Comparing substitution energy, change in volume per atom and distance to the site's neighbours across phosphorus-doped crystals that contain boron

All of the numbers in the following table come from calculations with r2SCAN, run in VASP. They give the substitution energy, change in volume per atom and distance to the site's neighbours of 12 phosphorus-doped crystals that contain boron.

| crystal | crystal structure | defect | substitution energy (eV) | change in volume (%) | mean distance to neighbours (Å) |
|---|---|---|---|---|---|
| BN | zinc blende | P-doped, cell of 54 atoms | 7.105 | 3.475 | 1.769 |
| WB2 | P6_3/mmc | P-doped, cell of 48 atoms | 4.734 | 1.818 | 1.863 |
| LiRhB2 | P-6m2 | P-doped, cell of 24 atoms | 0.973 | 4.183 | 1.778 |
| ThB2C | R-3m | P-doped, cell of 24 atoms | 0.926 | 2.681 | 1.686 |
| SrHfB2C2 | P-3m1 | P-doped, cell of 24 atoms | 0.788 | 4.867 | 1.911 |
| Ta3Nb3B4C2 | P-3m1 | P-doped, cell of 36 atoms | 0.676 | 2.593 | 2.468 |
| Mn2B | I4/mcm | P-doped, cell of 24 atoms | 0.656 | 2.797 | 2.203 |
| TaGe2B | P3m1 | P-doped, cell of 36 atoms | -0.054 | -0.500 | 2.020 |
| ScB2 | P6/mmm | P-doped, cell of 24 atoms | -0.246 | 2.534 | 1.944 |
| Nb3B2 | P4/mbm | P-doped, cell of 30 atoms | -0.553 | 1.685 | 2.052 |
| BAs | zinc blende | P-doped, cell of 54 atoms | -0.667 | -0.594 | 1.995 |
| LaRh3B | Pm-3m | P-doped, cell of 40 atoms | -0.726 | 1.954 | 2.237 |

In most cases, the crystal with the larger distance to the site's neighbours of a pair is also the one whose substitution energy is lower, so one property tends to fall as the other rises. The comparison of P-doped Ta3Nb3B4C2 with P-doped BAs goes against the trend. Although P-doped Ta3Nb3B4C2 has the larger distance to the site's neighbours of the two, 2.468 Å rather than 1.995 Å, its substitution energy is higher: 0.676 eV against -0.667 eV. Of all the crystals listed, P-doped Ta3Nb3B4C2 has the largest distance to the site's neighbours (2.468 Å) and P-doped ThB2C the smallest (1.686 Å). We treat every defect as neutral, and the energies assume that atoms are exchanged with the pure elements.